The values of maximum zone-centre phonon frequency without LO shift and elastic constant C33 shown here for 10 crystals of space group P-6m2 come from PET-OMAD-S calculations carried out in UPET.

| crystal | max. phonon at Γ, no LO shift (cm⁻¹) | C33 (GPa) |
|---|---|---|
| GaIr2Pb | 183 | 261.4 |
| BaNaAs | 235 | 54.6 |
| Cu2AgSn | 250 | 143.5 |
| Al5Hg | 300 | 95.3 |
| Zr4AlInN2 | 532 | 230.6 |
| AlGaPN | 578 | 189.0 |
| VMo3N4 | 600 | 639.6 |
| Hf3MoN4 | 618 | 446.2 |
| Ta2Nb2VN5 | 624 | 719.8 |
| LaScO3 | 648 | 347.4 |

The elastic constant C33 ranges from 54.6 GPa for BaNaAs up to 719.8 GPa for Ta2Nb2VN5. There is a general tendency here: where the elastic constant C33 is higher, the maximum zone-centre phonon frequency without LO shift is usually higher as well. This does not hold for GaIr2Pb and Al5Hg. The elastic constant C33 of GaIr2Pb is higher (261.4 GPa against 95.3 GPa), but its maximum zone-centre phonon frequency without LO shift of 183 cm⁻¹ is lower than the 300 cm⁻¹ of Al5Hg.